Calculated longitudinal speed of sound and band gap for crystals of space group P1

Here we have 11 crystals of space group P1, and for each of them the longitudinal speed of sound and band gap as calculated with PBEsol. The calculations were run in the unnamed code.

```
crystal	longitudinal speed of sound (km/s)	band gap (eV)
Zr2HfSi3N8	6.70	2.5
Al2Ga3InAs2N4	6.31	1.2
BeCu2GeTe3Se	4.16	0.0
Ga3In2AsN4	5.83	0.2
ZrTiSi2O8	3.60	4.2
Ga2CuAgTe2SeS	3.95	0.2
ZrTiV2O8	7.24	0.0
HfTi3Se8	4.05	0.0
Sc7Ga5Ge6O30	7.16	3.3
ScGaSiGeO7	7.27	3.9
TaV3O10	6.10	1.8
```

With longitudinal speeds of sound of 7.24 km/s and 7.16 km/s, ZrTiV2O8 and Sc7Ga5Ge6O30 are nearly level, whereas their band gaps of 0.0 eV and 3.3 eV are not. The longitudinal speed of sound and the band gap do not appear to be connected in any evident way here. Grouping by whether they contain silicon, we find a mean band gap of 3.5 eV for the 3 that do and 0.8 eV for those that do not.